Using Quantum ESPRESSO with PBEsol, we calculated the maximum gap near the Fermi level, maximum shift of a host atom and defect formation energy of 11 point defects in crystals that contain silicon. The table summarizes the values.

| crystal | crystal structure | defect | max. gap near the Fermi level (eV) | max. shift of a host atom (Å) | defect formation energy (eV) |
|---|---|---|---|---|---|
| Zr2SiGeO8 | I-4 | O interstitial, cell of 25 atoms | 3.9 | 0.97 | 2.1 |
| SiO2 | I-4 | O vacancy (site 1 of 2), cell of 35 atoms | 5.5 | 0.58 | 5.3 |
| SiGeO4 | C222_1 | O vacancy (site 2 of 2), cell of 23 atoms | 4.5 | 0.55 | 4.0 |
| SiPb2Se4 | P2_1/c | Se vacancy (site 4 of 4), cell of 27 atoms | 1.1 | 0.36 | 2.0 |
| Si2CO6 | C2 | Si-on-C antisite, cell of 36 atoms | 6.1 | 0.23 | −5.1 |
| TiSi3O8 | Cmmm | O vacancy (site 3 of 3), cell of 23 atoms | 1.2 | 0.11 | 6.1 |
| Zn2SiO4 | I-42d | Zn vacancy, cell of 27 atoms | 2.9 | 0.11 | 6.4 |
| SiC | wurtzite | Li interstitial, cell of 37 atoms | 2.1 | 0.10 | 2.9 |
| Ge2SiN4 | Pm | Si-on-Ge antisite (site 2 of 4), cell of 28 atoms | 2.9 | 0.09 | −2.6 |
| Si | diamond | Li interstitial, cell of 55 atoms | 0.5 | 0.08 | 0.1 |
| MgZnSi2O6 | R3 | Zn-on-Mg antisite, cell of 40 atoms | 4.5 | 0.02 | 3.0 |

At the upper end of the defect formation energy values is the Zn vacancy in Zn2SiO4, with 6.4 eV. At the lower end is the Si-on-C antisite in Si2CO6, with −5.1 eV. There is no clear connection between the maximum shift of a host atom and the defect formation energy of these crystals. Defect energies are for neutral defects, with atoms exchanged with the pure elements.